## Crystals that contain oxygen: minimum optical phonon frequency, density and maximum zone-centre phonon frequency without LO shift

Below are 14 crystals that contain oxygen, each with its minimum optical phonon frequency, density and maximum zone-centre phonon frequency without LO shift as calculated with PBE+D3(BJ) in SIESTA.

| crystal | structure | min. optical phonon at Γ (cm⁻¹) | density (g/cm³) | max. phonon at Γ, no LO shift (cm⁻¹) |
|---|---|---|---|---|
| SiO2 | P6_222 | −81.1 | 2.40 | 1156 |
| Sr2InSbO6 | P4/mmm | −28.1 | 5.92 | 712 |
| InCuO2 | P6_3/mmc | 28.4 | 6.22 | 697 |
| SnPbO2 | P4/nmm | 29.1 | 7.57 | 474 |
| Ba2LaSbO6 | C2/m | 50.0 | 6.35 | 680 |
| ZnAl2SnO6 | P-3m1 | 69.1 | 4.96 | 841 |
| BiClO | P4/nmm | 71.8 | 7.65 | 463 |
| CdSnO3 | R32 | 87.8 | 6.96 | 605 |
| LaLuO3 | P3m1 | 100.8 | 8.22 | 515 |
| Mg3SnO4 | Cmmm | 104.3 | 4.61 | 550 |
| La2O3 | P-3m1 | 109.2 | 6.61 | 439 |
| Mg3HgO4 | Cmmm | 111.0 | 6.44 | 567 |
| BaSnO3 | cubic perovskite | 119.4 | 6.89 | 597 |
| AlIn3O6 | R3 | 128.0 | 6.51 | 619 |

Crystals with a higher density mostly have a lower maximum zone-centre phonon frequency without LO shift. Ba2LaSbO6 and Mg3SnO4 go against this. Ba2LaSbO6 has the higher density, 6.35 g/cm³ to 4.61 g/cm³, while its maximum zone-centre phonon frequency without LO shift of 680 cm⁻¹ is higher than the 550 cm⁻¹ of Mg3SnO4. The density ranges from 2.40 g/cm³ for SiO2 up to 8.22 g/cm³ for LaLuO3.

One thing to read off this table: a negative frequency here is an imaginary frequency written with a minus sign. Where one appears, the structure is not stable in this form.